The following table summarises the shear modulus, volume per atom and elastic constant C33 obtained so far for 7 crystals that contain cobalt. Every value comes from a calculation with PET-OMat-S, run in UPET 0.3.1.

```json
[
  {"crystal": "La2Ga5In5Co (I-4m2)", "shear modulus (GPa)": 9.7, "volume per atom (Å³)": 23.893, "C33 (GPa)": 68.37},
  {"crystal": "Fe5Co6NiPt2 (P4mm)", "shear modulus (GPa)": 70.4, "volume per atom (Å³)": 11.997, "C33 (GPa)": 215.55},
  {"crystal": "Co2Cu2Ag (R3m)", "shear modulus (GPa)": 51.1, "volume per atom (Å³)": 12.748, "C33 (GPa)": 234.32},
  {"crystal": "Ti3Co4Ag (R-3m)", "shear modulus (GPa)": 50.1, "volume per atom (Å³)": 13.188, "C33 (GPa)": 236.31},
  {"crystal": "FeCoNi3Pt3 (P-4m2)", "shear modulus (GPa)": 85.7, "volume per atom (Å³)": 12.907, "C33 (GPa)": 265.31},
  {"crystal": "MnFe2CoNi12 (R-3m)", "shear modulus (GPa)": 92.8, "volume per atom (Å³)": 11.037, "C33 (GPa)": 350.30},
  {"crystal": "Mn3CoSi4 (R3)", "shear modulus (GPa)": 125.2, "volume per atom (Å³)": 11.372, "C33 (GPa)": 350.55}
]
```

Of all the entries, Mn3CoSi4 shows the highest shear modulus, namely 125.2 GPa, and La2Ga5In5Co the lowest, namely 9.7 GPa. There is a general tendency for the elastic constant C33 to be higher where the shear modulus is higher, even if not every crystal follows it. Against this trend, Fe5Co6NiPt2 combines a higher shear modulus than Ti3Co4Ag (70.4 GPa versus 50.1 GPa) with an elastic constant C33 that is lower (215.55 GPa versus 236.31 GPa).